This section collects change in volume per atom and distance to the site's neighbours for 21 point defects in crystals that contain cobalt. All values are my own PBE results from VASP.

| crystal | crystal structure | defect | change in volume (%) | mean distance to neighbours (Å) |
|---|---|---|---|---|
| CoNiO2 | R-3m | Sb-doped, cell of 28 atoms | 5.102 | 2.2630 |
| NaCoO2 | P6_3/mmc | 12.5% Pb | 4.207 | 2.4550 |
| Co | fcc | Sn-doped, cell of 27 atoms | 2.752 | 2.6015 |
| CoSi2 | fluorite | 12.5% Pd | 2.738 | 2.4666 |
| AlCo | CsCl type | 12.5% Ru | 2.396 | 2.5067 |
| Ga3CoCu | P3m1 | Zn-doped, cell of 30 atoms | 2.133 | 2.6574 |
| VCo2Si6 | P-3m1 | In-doped, cell of 36 atoms | 1.906 | 2.6836 |
| CoSb3 | Im-3 | 25% Ni | 1.201 | 2.5791 |
| CoNi3Si8 | Pm-3m | Ga-doped, cell of 24 atoms | 0.763 | 2.3998 |
| TiBeCo2 | Heusler | 12.5% W | 0.670 | 2.4185 |
| TaNbCo6 | P4/mmm | 4.17% Cu | 0.470 | 2.5931 |
| TiCoSi | P-62m | 11.1% As | 0.457 | 2.5286 |
| Hf4Co7Ge6 | Im-3m | 25% Zr | 0.409 | 2.8061 |
| AlCo2O4 | Imma | Zn-doped, cell of 28 atoms | 0.370 | 1.9666 |
| Co3Rh2Ru | P3m1 | 16.7% Ni | 0.173 | 2.5932 |
| CoSi | P2_13 | Fe-doped, cell of 32 atoms | 0.146 | 2.5356 |
| FeCoB | Fmmm | 8.33% C | -0.086 | 2.1381 |
| Zr2Co2BiSb | R3m | Sn-doped, cell of 24 atoms | -0.440 | 2.6728 |
| Al2Co | P2/m | Si-doped, cell of 24 atoms | -0.701 | 2.6513 |
| CoPd2IrAs2 | Pmn2_1 | 12.5% Ni | -1.157 | 2.8452 |
| SrCo2As2 | I4/mmm | 25% Si | -3.282 | 2.2605 |

Sb-doped CoNiO2 has the largest change in volume per atom in the table, at 5.102 %, and SrCo2As2 with 25% Si the smallest, at -3.282 %. Sorting by distance to the site's neighbours does not bring the change in volume per atom into any clear order. The 3 crystals that contain oxygen have a mean change in volume per atom of 3.226 %, against 0.586 % for the others. Sb-doped CoNiO2 and SrCo2As2 with 25% Si have nearly the same distance to the site's neighbours (2.2630 Å and 2.2605 Å) but clearly different change in volume per atom (5.102 % and -3.282 %).